Substitution energy, maximum atomic spin moment and gap between filled and empty levels for a set of sodium-doped crystals

The table lists the substitution energy, maximum atomic spin moment and gap between filled and empty levels of 7 sodium-doped crystals, calculated with HSE06 in the unnamed code.

```
crystal  crystal structure                      defect  substitution energy (eV)  max. spin moment of an atom (μB)  gap between filled and empty levels (eV)
GeO2              P4_2/mnm  Na-doped, cell of 48 atoms                      9.07                             0.554                                     0.037
MgSiN2              Pna2_1  Na-doped, cell of 32 atoms                      3.87                             0.471                                     1.084
Ta2O5                 C2/c  Na-doped, cell of 28 atoms                     13.63                             1.325                                     2.269
ZrO2                P2_1/c  Na-doped, cell of 24 atoms                     12.49                             0.846                                     2.099
TiO2              I4_1/amd  Na-doped, cell of 54 atoms                      9.91                             0.343                                     2.924
MgSe              wurtzite  Na-doped, cell of 36 atoms                      2.74                             0.178                                     0.000
SrO2                  Cmcm  Na-doped, cell of 48 atoms                      4.17                             0.340                                     1.419
```

A larger maximum atomic spin moment is, for most entries, accompanied by a higher substitution energy. The trend does not hold for Na-doped GeO2 and Na-doped TiO2. Although the maximum atomic spin moment of Na-doped GeO2, 0.554 μB, is larger than that of Na-doped TiO2, 0.343 μB, the substitution energy of Na-doped GeO2 (9.07 eV) is lower than that of Na-doped TiO2 (9.91 eV). The largest maximum atomic spin moment in the table belongs to Na-doped Ta2O5 (1.325 μB), the smallest maximum atomic spin moment to Na-doped MgSe (0.178 μB). Na-doped TiO2 and Na-doped SrO2 have nearly the same maximum atomic spin moment (0.343 μB and 0.340 μB) but clearly different substitution energies (9.91 eV and 4.17 eV).